For 11 crystals of space group Pmm2 the calculated mean nearest-neighbour distance and density are given below. The calculations used optB88-vdW and were run in SIESTA. The mean atomic mass column comes from the formulas, not from the calculations.

```
crystal    mean atomic mass (u)  mean nearest-neighbour distance (Å)  density (g/cm³)
ZrNbSn2O6                  51.8                                2.083              6.0
AlCu6Ge                    60.1                                2.593              7.9
AlCu6Sn                    65.9                                2.580              8.1
Ge4Se3S                    69.9                                2.541              4.9
AlInSbP                    73.6                                2.564              4.3
HfTiPb2O6                  73.7                                2.075              8.9
Ni3Cu3Sn2                  75.5                                2.581              9.2
AlCu6Pb                    76.9                                2.565              9.0
Cd4Se3S                    89.8                                2.740              6.2
Sn4Se3S                    93.0                                2.753              5.6
CdHg3Te3S                 141.1                                2.705              7.2
```

The density is highest for Ni3Cu3Sn2, with 9.2 g/cm³, and lowest for AlInSbP, with 4.3 g/cm³. Knowing the density of a crystal here says little about its mean atomic mass.